## Table of minimum direct gap, elastic constant C13 and elastic constant C44 for crystals that contain selenium

For 12 crystals that contain selenium, the minimum direct gap, elastic constant C13 and elastic constant C44 were calculated with PBE, using the unnamed code, and are collected in the table below.

| crystal | structure | minimum direct gap (eV) | C13 (GPa) | C44 (GPa) |
|---|---|---|---|---|
| Zn3Cd2Te3Se2 | R3m | 0.2 | 27 | 16.2 |
| Sn2PbTe2Se | P3m1 | 0.2 | 21 | 5.3 |
| AlGaSeO6 | P-42_1m | 0.6 | 127 | 117.3 |
| SnSeS | R3m | 0.7 | 15 | 19.1 |
| ZnCd5SeS5 | P3m1 | 0.7 | 37 | 15.7 |
| AlCuSe2 | I-42d | 0.8 | 53 | 39.2 |
| Pb6TeSe5 | P3m1 | 0.9 | 12 | 10.1 |
| Mg2Cd2TeSe3 | P3m1 | 0.9 | 28 | 12.5 |
| Na2Se | P6_3/mmc | 1.1 | 13 | 14.7 |
| BeCd2Se2S | I-4m2 | 1.2 | 47 | 29.3 |
| HfSe2 | I-42d | 2.3 | 6 | 6.2 |
| LuYSe2F2 | R-3m | 2.7 | 34 | 19.7 |

The highest elastic constant C13 belongs to AlGaSeO6, at 127 GPa. The lowest elastic constant C13 belongs to HfSe2, at 6 GPa. The elastic constant C13 mostly follows the elastic constant C44: crystals with a higher elastic constant C44 generally show a higher elastic constant C13. The trend does not hold for SnSeS and Mg2Cd2TeSe3. Although SnSeS has the higher elastic constant C44, 19.1 GPa compared with 12.5 GPa, its elastic constant C13 of 15 GPa is lower than that of Mg2Cd2TeSe3, 28 GPa.